Listed: ionisation energy, surface energy and minimum direct gap of 12 films with (11-20) faces. All values were calculated with PBE in GPAW.

```
crystal	crystal structure	film	ionisation energy (eV)	surface energy (J/m²)	minimum direct gap (eV)
TiSiC2(11-20)	P6_3mc	8.1 Å	4.2	1.946	0.62
Al2AsP(11-20)	R3m	11.9 Å	5.5	0.782	1.52
RbAsF6(11-20)	R-3	11.7 Å	9.3	0.066	4.97
Zn2TeSe(11-20)	R3m	8.4 Å	5.5	0.230	1.67
AlAs(11-20)	wurtzite	4.0 Å	5.7	0.552	2.12
MgZnTe2(11-20)	P3m1	6.7 Å	5.6	0.250	2.34
CsMgCl3(11-20)	P6_3/mmc	7.4 Å	6.8	0.134	4.75
RbYS2(11-20)	R-3m	6.1 Å	4.1	0.655	1.81
Ga2CS(11-20)	R3m	8.8 Å	5.0	0.967	0.71
BaAg2S2(11-20)	P-3m1	4.4 Å	3.9	0.344	1.25
CdHgTeSe(11-20)	P3m1	9.1 Å	5.4	0.121	1.14
BP(11-20)	R-3m	9.7 Å	5.3	1.919	0.75
```

The surface energy of TiSiC2(11-20), 1.946 J/m², is the highest surface energy in the table. At the other end stands RbAsF6(11-20) with 0.066 J/m². Where the minimum direct gap is larger, the surface energy is mostly lower. AlAs(11-20) and CdHgTeSe(11-20) run against this. AlAs(11-20) has the larger minimum direct gap (2.12 eV against 1.14 eV), but its surface energy, 0.552 J/m², is higher than the 0.121 J/m² of CdHgTeSe(11-20). The 3 crystals that contain tellurium have a mean surface energy of 0.200 J/m², the others one of 0.818 J/m².